Table of maximum atomic spin moment and maximum gap near the Fermi level for a set of point defects in crystals that contain potassium

The following table gives calculated values for 7 point defects in crystals that contain potassium. The maximum atomic spin moment and maximum gap near the Fermi level were computed with LDA, and all runs were performed with SIESTA. All calculations start from structures that had previously been relaxed with PBEsol.

```
crystal,crystal structure,defect,max. spin moment of an atom (μB),max. gap near the Fermi level (eV)
K2MgH4,I4/mmm,"5% O, +3.6% biaxial strain in the (001) plane",0.11,3.3
K2PtI6,P4/mnc,"Se-doped, cell of 36 atoms",0.64,0.5
KI,Immm,"Te-doped, −2.25% biaxial strain in the (110) plane, cell of 32 atoms",0.77,3.1
K2TaSbO6,Fm-3m,"close pair of N dopants, cell of 40 atoms",0.80,0.9
KCl,rock salt,"Se-doped, cell of 32 atoms",0.85,3.7
K4IrO4,I4/m,"Ir interstitial, cell of 37 atoms",1.51,0.2
CsKMnH6,F-43m,"Cr-doped, cell of 36 atoms",2.86,1.9
```

Among all entries, the maximum atomic spin moment is largest for Cr-doped CsKMnH6, with 2.86 μB, and smallest for K2MgH4 with 5% O, with 0.11 μB. The values of maximum atomic spin moment and maximum gap near the Fermi level do not appear to be related in any systematic way here.